**Oxygen-doped crystals that contain nitrogen: calculated substitution energy, density of states near the Fermi level and change in volume per atom**

Gathered in the table are 6 oxygen-doped crystals that contain nitrogen, together with their substitution energy, density of states near the Fermi level and change in volume per atom as calculated with the unnamed plane-wave code using PBE.

| crystal | crystal structure | defect | substitution energy (eV) | DOS within 0.4 eV of the Fermi level (states/eV per atom) | change in volume (%) |
|---|---|---|---|---|---|
| Zr3CN | R3c | O-doped, cell of 30 atoms | -3.836 | 0.6 | -0.55 |
| Mn2NF | R-3m | O-doped, cell of 28 atoms | -0.299 | 0.5 | 1.25 |
| Zr6CN3 | R3 | O-doped, cell of 30 atoms | -1.970 | 0.5 | -0.01 |
| WMoN2 | P3m1 | O-doped, cell of 32 atoms | -0.231 | 0.4 | 0.43 |
| Zr8CN7 | C2/m | O-doped, cell of 32 atoms | -1.632 | 0.3 | 0.10 |
| HfN | rock salt | O-doped, cell of 32 atoms | -1.012 | 0.3 | 0.29 |

Taken together, the entries show the change in volume per atom growing with the substitution energy in most cases, so that a higher substitution energy mostly goes with a larger change in volume per atom. A counterexample is provided by O-doped WMoN2, whose substitution energy is higher than that of O-doped Mn2NF (-0.231 eV against -0.299 eV) while its change in volume per atom is smaller (0.43 % against 1.25 %). A mean substitution energy of -2.479 eV is found for the 3 crystals that contain zirconium, whereas the others reach an average of -0.514 eV. The substitution energy spans the range from -3.836 eV for O-doped Zr3CN to -0.231 eV for O-doped WMoN2. All defects considered here are neutral, with energies given for atoms exchanged with the pure elements.